Table of change in volume per atom and distance to the site's neighbours, calculated with PBE in the unnamed plane-wave code, covering 9 point defects in crystals that contain zinc.

| crystal | crystal structure | defect | change in volume (%) | mean distance to neighbours (Å) |
|---|---|---|---|---|
| ZnO | wurtzite | 25% Mg | -0.26 | 1.99 |
| ZnCdO2 | Cm | 11.1% Mn, +3% biaxial strain in the (10-10) plane | 0.12 | 2.04 |
| MgZn2O3 | Cmc2_1 | 16.7% N | 0.28 | 2.01 |
| Zn7CdS8 | P3m1 | 12.5% P | 0.07 | 2.40 |
| MgZnO2 | P3m1 | Al-doped, cell of 36 atoms | 0.06 | 1.82 |
| Zn3Cd2Te2S3 | R3m | 16.7% In | 0.94 | 2.77 |
| Zn5Cd2O7 | R3m | 4.76% N | -0.17 | 1.97 |
| ZnS | P6_3mc | 25% In | 10.75 | 2.68 |
| ZnSnO3 | P2/c | 12.5% Al | -2.80 | 2.03 |

Most crystals with a larger distance to the site's neighbours have a larger change in volume per atom too, but the trend is not strict. Compare ZnSnO3 with 12.5% Al with Al-doped MgZnO2: ZnSnO3 with 12.5% Al has the larger distance to the site's neighbours (2.03 Å against 1.82 Å) but the smaller change in volume per atom (-2.80 % against 0.06 %). The same happens with Zn7CdS8 with 12.5% P against MgZn2O3 with 16.7% N. Zn7CdS8 with 12.5% P shows the larger distance to the site's neighbours, 2.40 Å to 2.01 Å, while its change in volume per atom of 0.07 % is smaller than the 0.28 % of MgZn2O3 with 16.7% N.